**Table of Debye temperature, basal-plane Drude plasma energy, volume per atom and basal-plane product of resistivity and mean free path for crystals of space group P-3m1 that contain iridium**

For 6 crystals of space group P-3m1 that contain iridium, the Debye temperature, basal-plane Drude plasma energy, volume per atom and basal-plane product of resistivity and mean free path were calculated with PBEsol, using VASP 6.6.1, and are collected in the table below.

```
crystal	elastic Debye temperature (K)	basal-plane Drude plasma energy (eV)	volume per atom (Å³)	basal-plane product of resistivity and mean free path (×10⁻¹⁶ Ω m²)
Al3Co2Ir	510	4.2	12.07	15.823
Al3CoIr2	432	4.3	12.78	18.901
In3Ir2	260	5.8	19.20	8.890
CuIr	365	6.4	13.05	6.236
Ir3Si2	380	6.6	14.06	11.993
IrRu	442	8.4	13.72	4.902
```

- Of the crystals in the table, In3Ir2 has the largest volume per atom (19.20 Å³) and Al3Co2Ir has the smallest volume per atom (12.07 Å³).
- Crystals with a larger volume per atom tend to have a lower Debye temperature, though not without exception.
- An exception can be seen in Ir3Si2 and CuIr. With a volume per atom of 14.06 Å³ against 13.05 Å³, Ir3Si2 has the larger volume per atom, and still its Debye temperature is higher: 380 K against 365 K for CuIr.